### Crystals of space group Pna2_1 compared by mean nearest-neighbour distance and minimum direct gap

For 18 crystals of space group Pna2_1, the table gives mean nearest-neighbour distance and minimum direct gap as calculated with r2SCAN in VASP 6.6.1. Only the formula is needed for the mean atomic mass, so this column is not a calculated result.

```
crystal	mean nearest-neighbour distance (Å)	minimum direct gap (eV)	mean atomic mass (u)
MgGeSb2	2.684	0.74	85.11
LiInSe2	2.562	2.19	69.93
MgGeAs2	2.469	1.27	61.69
CdP2	2.295	1.95	58.12
GaInN2	2.001	0.98	53.14
ZnSnN2	2.051	0.54	53.03
ScInN2	2.120	2.59	46.95
InAlN2	1.954	2.07	42.45
AlAgO2	1.904	1.46	41.71
ZnGeN2	1.900	2.30	41.51
MgGeP2	2.370	1.93	39.72
MgGeN2	1.911	3.33	31.24
ZnSiN2	1.813	4.19	30.37
MnSiN2	1.828	2.71	27.76
ScAlN2	1.934	3.43	24.99
Al2O3	1.797	6.01	20.39
LiAlO2	1.813	6.07	16.48
BeSiN2	1.743	5.97	16.28
```

- The minimum direct gap is largest for LiAlO2 (6.07 eV) and smallest for ZnSnN2 (0.54 eV).
- As a rule, a higher mean atomic mass goes with a smaller minimum direct gap in this table.
- Against the trend, the minimum direct gap of LiInSe2 (2.19 eV) is larger than that of ZnSnN2 (0.54 eV), even though the mean atomic mass of LiInSe2 is higher, 69.93 u against 53.03 u.
- On average, the minimum direct gap is 4.51 eV for the 3 crystals that contain oxygen and 2.41 eV for the others.